**Computed values for crystals of space group P4/mmm that contain ruthenium: volume per atom and density**

For 8 crystals of space group P4/mmm that contain ruthenium I ran SevenNet-l3i5 calculations in SevenNet 0.13.0. The table shows the resulting volume per atom and density. The mean atomic mass column comes straight from the chemical formula, not from the calculations.

\begin{tabular}{lrrr}
\hline
crystal & mean atomic mass (u) & volume per atom (Å³) & density (g/cm³) \\
\hline
CoRuSi2 & 54.0 & 12.09 & 7.425 \\
HfRuSn2O6 & 61.3 & 13.35 & 7.624 \\
Fe2NiRu & 67.9 & 12.13 & 9.291 \\
NbRuPb2O6 & 70.4 & 13.40 & 8.726 \\
TiCuRu2 & 78.4 & 14.06 & 9.258 \\
FeRu & 78.5 & 12.27 & 10.616 \\
CuRu2 & 88.6 & 16.26 & 9.045 \\
RuMo & 98.5 & 14.89 & 10.989 \\
\hline
\end{tabular}

The volume per atom and the mean atomic mass follow each other fairly well: a larger volume per atom mostly means a higher mean atomic mass, with some exceptions. One case that doesn't fit is NbRuPb2O6 compared with FeRu. The volume per atom of NbRuPb2O6 is 13.40 Å³ and that of FeRu is 12.27 Å³, but the mean atomic mass of NbRuPb2O6 (70.4 u) is lower than the 78.5 u of FeRu. I get the largest volume per atom for CuRu2, 16.26 Å³, and the smallest volume per atom for CoRuSi2, 12.09 Å³.